For 7 films with (0001) faces, the table gives the electron affinity, minimum direct gap and ionisation energy as calculated with PBE+D3(BJ) in GPAW 26.7.0. The structures entering these calculations are those obtained earlier by relaxation with PBE.

```
crystal        crystal structure                    film  electron affinity (eV)  minimum direct gap (eV)  ionisation energy (eV)
Te(0001)                  P3_121                   6.0 Å                     5.2                    0.854                    5.67
Sn(0001)                P6_3/mmc         7.7 Å, H-capped                     4.4                    0.191                    4.60
GaInO3(0001)                 R-3                  19.1 Å                     4.7                    1.543                    6.21
Ga2O3(0001)                 R-3c                   4.5 Å                     3.9                    2.284                    6.19
Si2SeO3(0001)                  –  7 Å, Se at the surface                     3.6                    2.484                    6.09
Si2SO3(0001)                   –   7 Å, S at the surface                     3.9                    2.935                    6.82
SiO2(0001)                P3_221                  11.0 Å                     4.3                    3.866                    8.10
```

- In most cases, where the minimum direct gap is larger, the ionisation energy is higher too.
- Si2SeO3(0001) and GaInO3(0001) depart from this pattern. The minimum direct gap is larger for Si2SeO3(0001) (2.484 eV) than for GaInO3(0001) (1.543 eV), yet the ionisation energy of Si2SeO3(0001), at 6.09 eV, is lower than the 6.21 eV found for GaInO3(0001).
- A mean ionisation energy of 7.00 eV is found for the 3 crystals that contain silicon, compared with 5.67 eV for the rest.